Results for crystals that contain oxygen: effective hole mass and density

Below are the effective hole mass and density of 13 crystals that contain oxygen. All values come from calculations with PBEsol in VASP 6.6.1.

| crystal | structure | hole mass (mₑ) | density (g/cm³) |
|---|---|---|---|
| SiGe2SnO8 | P3 | 2.71 | 3.2 |
| SrTi2PbO6 | P-6m2 | 2.36 | 6.1 |
| LaMgScO4 | P4/nmm | 1.97 | 5.4 |
| Zr3GeO8 | P2/m | 1.92 | 5.5 |
| MgGaInO4 | Imma | 1.35 | 5.6 |
| AuW2SbO8 | P2 | 1.17 | 8.5 |
| Ag3SbO3 | R3c | 1.15 | 8.1 |
| Ba3Ti2SnO9 | Cmmm | 1.12 | 6.5 |
| Sc3Si2N3O4 | I-4m2 | 1.07 | 4.4 |
| MgSc3ZnAlO8 | R3m | 1.04 | 4.0 |
| Sn2TeO5 | C2/c | 0.99 | 6.5 |
| ZrHfTi2Pb4O12 | I4mm | 0.52 | 8.6 |
| Ca8BiAs3O2 | Amm2 | 0.28 | 4.0 |

No crystal in the table has an effective hole mass above that of SiGe2SnO8, which is 2.71 mₑ, and none has one below that of Ca8BiAs3O2, which is 0.28 mₑ. The density does not rise or fall with the effective hole mass in any consistent manner here.